## Mean nearest-neighbour distance, work function and band gap for a set of films with (100) faces that contain oxygen

The table lists the mean nearest-neighbour distance, work function and band gap of 11 films with (100) faces that contain oxygen, calculated with PBE in the unnamed plane-wave code.

```
crystal            crystal structure                     film  mean nearest-neighbour distance (Å)  work function (eV)  band gap (eV)
TiRuO4(100)                  P-42_1m                    7.0 Å                                 1.87                6.33            0.0
V2SO3(100)                         –    9 Å, S at the surface                                 1.92                5.89            0.0
TiVO4(100)                     I-4m2                    7.5 Å                                 1.83                4.65            0.0
CdCoCu4O6(100)                     –   8 Å, Cd at the surface                                 1.93                4.64            0.0
GaCoAgO3(100)                 Pmn2_1                    4.0 Å                                 1.96                4.24            0.0
TiNbO4(100)                    I-4m2                    7.9 Å                                 1.89                3.80            0.0
Ba6Ca4Pd5O15(100)                  –  10 Å, Ca at the surface                                 2.19                3.34            0.0
Sr8Ca4As6O3(100)                   –   7 Å, Ca at the surface                                 2.74                3.12            0.0
Ba2PdO3(100)                    Immm                    5.8 Å                                 2.19                2.94            0.0
Y2BiO2(100)                   I4/mmm                    9.7 Å                                 2.40                2.93            0.0
Ti4O5(100)                      I4/m                   13.3 Å                                 2.01                2.61            0.0
```

Sr8Ca4As6O3(100) has the largest mean nearest-neighbour distance (2.74 Å) and TiVO4(100) the smallest (1.83 Å). For most crystals in the table, a larger work function corresponds to a smaller mean nearest-neighbour distance. This does not hold for Sr8Ca4As6O3(100) and Ti4O5(100): Sr8Ca4As6O3(100) has the larger work function of the two, 3.12 eV compared with 2.61 eV, while its mean nearest-neighbour distance of 2.74 Å is larger than the 2.01 Å of Ti4O5(100).